For 19 crystals that contain lead, the volume per atom and density were computed with VASP 6.6.1 using PBE. The values are collected in the table below.

\begin{tabular}{lrrr}
\hline
crystal & structure & volume per atom (Å³) & density (g/cm³) \\
\hline
KGe3Pb & Pm-3m & 35.84 & 4.30 \\
NaYPb4 & P4/mmm & 51.07 & 5.10 \\
PbO & I-42d & 35.70 & 5.19 \\
CsPb2Br5 & I4/mcm & 37.20 & 5.28 \\
Sn3PbS4 & Cmmm & 25.56 & 5.62 \\
PbSe & Imm2 & 41.08 & 5.78 \\
PbI7 & Fm-3m & 35.84 & 6.34 \\
SnPb2 & rutile & 39.47 & 7.48 \\
PbF2 & R3m & 18.01 & 7.54 \\
PbO2 & Pnnm & 14.84 & 8.93 \\
Pb3Se & R-3c & 31.97 & 9.10 \\
Ta3PbO & P4/mmm & 27.12 & 9.38 \\
CdPb2 & P6/mmm & 30.96 & 9.42 \\
PbO & rock salt & 18.16 & 10.21 \\
TaPbO4 & P4/mmm & 11.94 & 10.48 \\
Mo3Pb & I4/mmm & 17.51 & 11.74 \\
TaPb & P4/nmm & 25.11 & 12.83 \\
TaPb & P4/mmm & 21.25 & 15.17 \\
RePb & CsCl type & 19.15 & 17.06 \\
\hline
\end{tabular}

Where the volume per atom is larger, the density is usually lower. A comparison of TaPb (P4/nmm) with PbO2 runs the other way. With 25.11 Å³ against 14.84 Å³, the volume per atom of TaPb (P4/nmm) is larger, while its density, 12.83 g/cm³ against 8.93 g/cm³, is higher.

Although each atom of TaPb (P4/nmm) takes up more room than an atom of PbO2, TaPb (P4/nmm) has the higher density. Its atoms are heavier on average, 194.1 u against 79.7 u. Density being mean atomic mass divided by volume per atom, this difference in mass decides the matter. Between Sn3PbS4 and TaPb (P4/nmm), the volume per atom hardly differs (25.56 Å³ compared with 25.11 Å³), while the density differs markedly (5.62 g/cm³ compared with 12.83 g/cm³).